Computed band gap and formation energy for crystals that contain thorium

For 7 crystals that contain thorium we calculated the band gap and formation energy with r2SCAN+D3(BJ), using the unnamed plane-wave code. The results are collected in the table below.

| crystal | structure | band gap (eV) | formation energy (eV/atom) |
|---|---|---|---|
| ThGeO4 | I4_1/amd | 4.73 | -3.045 |
| ThCaBr6 | Pmma | 2.59 | -2.280 |
| ThCa2HfBr12 | Pmm2 | 1.61 | -2.081 |
| ThSe3 | P2_1/m | 1.52 | -1.585 |
| ThAg2 | P6/mmm | 0.00 | -0.148 |
| ThPt2Ge2 | P4/nmm | 0.00 | -0.999 |
| ThLaAg4 | P6/mmm | 0.00 | -0.189 |

In most rows, a larger band gap is paired with a lower formation energy. Treat this as a tendency, not a rule.